VASP calculations with PBE gave the mean nearest-neighbour distance and maximum atomic spin moment of the 11 films that contain iridium set out in the table.

| crystal | crystal structure | film | mean nearest-neighbour distance (Å) | max. spin moment of an atom (μB) |
|---|---|---|---|---|
| Na4IrO4(001) | I4/m | 4.8 Å | 2.090 | 1.66 |
| Co2Ir(11-20) | CdI2 type | 5.3 Å | 2.390 | 1.91 |
| Co2NiIr(100) | – | 10 Å, Co at the surface | 2.437 | 1.96 |
| Co4Ir(100) | C2/m | 7.3 Å | 2.445 | 1.87 |
| Co3Ir2(001) | Immm | 12.9 Å | 2.469 | 1.72 |
| AlCo3Ni2Ir2(100) | – | 10 Å, Al at the surface | 2.472 | 1.74 |
| CoIr(11-20) | R-3m | 5.3 Å | 2.483 | 1.82 |
| Co3Ir(0001) | P6_3/mmc | 6.2 Å | 2.496 | 1.65 |
| CoIrRu(100) | Imm2 | 5.4 Å | 2.506 | 1.61 |
| Ni2AuIr(110) | Pmmm | 4.3 Å | 2.547 | 0.72 |
| NiIr2(0001) | CdI2 type | 6.4 Å | 2.571 | 0.77 |

Mean nearest-neighbour distance and maximum atomic spin moment broadly run against each other here: a larger mean nearest-neighbour distance usually comes with a smaller maximum atomic spin moment. Co4Ir(100) goes against this: its mean nearest-neighbour distance is larger than that of Na4IrO4(001) (2.445 Å against 2.090 Å), yet its maximum atomic spin moment is larger (1.87 μB against 1.66 μB). CoIr(11-20) and Co3Ir2(001) also break the pattern. Although CoIr(11-20) has a larger mean nearest-neighbour distance than Co3Ir2(001) (2.483 Å and 2.469 Å respectively), its maximum atomic spin moment is larger: 1.82 μB, compared with 1.72 μB. The mean nearest-neighbour distance is largest for NiIr2(0001) (2.571 Å) and smallest for Na4IrO4(001) (2.090 Å).